### Table of density and volume per atom for elemental crystals

Unnamed-code calculations with r2SCAN gave the density and volume per atom of the 11 elemental crystals tabulated below.

| crystal | density (g/cm³) | volume per atom (Å³) |
|---|---|---|
| Hg (P6_3/mmc) | 12.11 | 27.5 |
| I (hcp) | 5.54 | 38.0 |
| Bi (diamond) | 7.33 | 47.4 |
| Br (P6_3/mmc) | 4.70 | 28.3 |
| Pt (bcc) | 20.95 | 15.5 |
| Cu (R-3m) | 9.18 | 11.5 |
| W (R-3m) | 18.74 | 16.3 |
| Rb (Pm-3m) | 1.45 | 98.2 |
| B (Pm-3n) | 2.96 | 6.1 |
| Si (fcc) | 3.37 | 13.9 |
| Os (Pm-3m) | 19.30 | 16.4 |

In this table, the density does not follow the volume per atom in any clear way. The density of a crystal is its mean atomic mass over its volume per atom. For mass in u and volume in Å³, the factor 1.6605 converts the ratio to g/cm³.